Calculated minimum optical phonon frequency and volume per atom are given for 15 crystals that contain yttrium. The calculations used MACE-MPA-0 and were run in MACE 0.3.16. The mean atomic mass is not a calculated quantity. It follows directly from the chemical formula.

```
crystal                  mean atomic mass (u)  min. optical phonon at Γ (cm⁻¹)  volume per atom (Å³)
YScAl2O6 (P2_1/c)                          28                           -138.6                 11.53
YScAl2O6 (I-42m)                           28                           -249.2                  9.95
YScAl2O6 (P3m1)                            28                           -163.9                 10.93
YBO3 (cubic perovskite)                    30                           -654.1                  8.58
Y2Sc3Al3N8 (Cm)                            32                           -225.9                 11.55
RbYTiO4 (I4mm)                             41                           -125.7                 16.24
LaYMgO4 (I4mm)                             45                            -98.9                 13.10
LaY2GaO6 (P3m1)                            48                            -84.9                 13.66
YGaIn2O6 (P-6m2)                           48                             64.3                 13.64
LuYZr2O7 (Imma)                            51                            -59.6                 13.29
YAlAsN (P3m1)                              51                            100.0                 20.69
LaYIn2O6 (P4/mmm)                          55                           -225.3                 14.35
KYHf2O6 (P4/mmm)                           58                           -154.2                 13.71
LuYIn2O6 (Imm2)                            59                           -102.2                 13.66
SrYPd4C4 (F222)                            65                            -78.7                 14.54
```

The largest volume per atom in the table belongs to YAlAsN (20.69 Å³), the smallest to YBO3 (8.58 Å³). A higher mean atomic mass mostly goes with a larger volume per atom in this set. The tendency does not hold for LuYZr2O7 compared with RbYTiO4. With a higher mean atomic mass (51 u, against 41 u for RbYTiO4), LuYZr2O7 has a smaller volume per atom, 13.29 Å³ against 16.24 Å³. A mean volume per atom of 10.99 Å³ is found for the 4 crystals that contain scandium, and one of 14.13 Å³ for the rest.

Negative entries in the phonon frequency table denote imaginary frequencies. Their presence shows that the structure is not stable in this form.